The values below are maximum shift of a host atom and outward shift of the neighbours of 8 point defects in crystals that contain indium, computed with PBEsol as implemented in VASP.

```
crystal,crystal structure,defect,max. shift of a host atom (Å),mean outward shift of neighbours (Å)
Ga2InAs3,Pmm2,"Ga vacancy (site 2 of 3), cell of 23 atoms",0.51,-0.3
In3Ag2,P-3m1,"In vacancy (11-fold site), cell of 29 atoms",0.29,-0.1
AlIn2Sb3,P3m1,"In vacancy (site 1 of 2), cell of 23 atoms",0.51,-0.5
In2AsP,R3m,"In vacancy (next to 3 As and 1 P), cell of 27 atoms",0.47,-0.4
InAlSb2,I-42d,"Al-on-Sb antisite, cell of 32 atoms",0.17,-0.1
AlGaIn2N4,I-4,"Al-on-In antisite (site 2 of 2), cell of 32 atoms",0.20,-0.2
Al4InSb5,R3m,"Al vacancy (site 4 of 4), cell of 29 atoms",2.03,-0.5
ScInN2,P3m1,"In-on-Sc antisite, cell of 36 atoms",0.10,0.1
```

Of all entries, the Al vacancy in Al4InSb5 has the largest maximum shift of a host atom, 2.03 Å, and the In-on-Sc antisite in ScInN2 the smallest, 0.10 Å. Most crystals with a larger outward shift of the neighbours show a smaller maximum shift of a host atom, although the pattern is not strict. Against this tendency, the Ga vacancy in Ga2InAs3 combines a larger outward shift of the neighbours than the In vacancy in In2AsP (-0.3 Å against -0.4 Å) with a maximum shift of a host atom that is larger (0.51 Å against 0.47 Å). Averaged over the 3 crystals that contain antimony, the maximum shift of a host atom is 0.90 Å, compared with 0.31 Å for the rest.